## Table of volume per atom and band gap: crystals of space group R3m

Using the unnamed code at the PBEsol level, I obtained the volume per atom and band gap of 8 crystals of space group R3m, as listed below. The column of mean atomic mass needs no calculation, since the formula determines it.

```
crystal    volume per atom (Å³)  band gap (eV)  mean atomic mass (u)
Ta4C3                      12.1            0.0                   109
Al                         16.2            0.0                    27
AlCo                       11.2            0.0                    43
Cu                         11.3            0.0                    64
Ga8Sb5As3                  26.3            0.0                    87
CrAgS2                     17.4            0.5                    56
Al3Ga5As8                  22.7            0.8                    64
CsGeCl3                    29.9            1.3                    62
```

I find the largest volume per atom for CsGeCl3 (29.9 Å³) and the smallest for AlCo (11.2 Å³). In most cases, the crystal with the larger volume per atom also has the larger band gap. The tendency does not hold for Ga8Sb5As3 and CrAgS2: although the volume per atom of Ga8Sb5As3 (26.3 Å³) is larger than that of CrAgS2 (17.4 Å³), the band gap of Ga8Sb5As3 (0.0 eV) is smaller than that of CrAgS2 (0.5 eV).